**Films with (11-20) faces: calculated work function and density of states near the Fermi level**

Listed below are 8 films with (11-20) faces together with their work function and density of states near the Fermi level, as calculated with LDA in CP2K. Before these calculations, all structures were relaxed with PBE.

```
crystal           crystal structure   film  work function (eV)  DOS within 0.2 eV of the Fermi level (states/eV per atom)
Ni2SeS(11-20)                 P-6m2  5.4 Å                 5.1                                                        0.8
Ti(11-20)                    P6/mmm  4.6 Å                 3.9                                                        2.2
Sb(11-20)                      R-3m  4.4 Å                 4.6                                                        0.3
InNiCu(11-20)                  P3m1  6.5 Å                 4.8                                                        0.6
CoAgAs2(11-20)                P-3m1  7.6 Å                 5.0                                                        0.8
CaSi2(11-20)              CdI2 type  9.7 Å                 4.2                                                        0.3
AlNi(11-20)                    R-3m  6.8 Å                 4.4                                                        0.7
CoNiSi3Ge(11-20)                R3m  3.9 Å                 4.7                                                        0.5
```

Knowing the density of states near the Fermi level of a crystal here tells us little about its work function, since the two do not appear to be related in any clear way. In this set, no crystal exceeds Ni2SeS(11-20) in work function (5.1 eV), and none falls below Ti(11-20) (3.9 eV).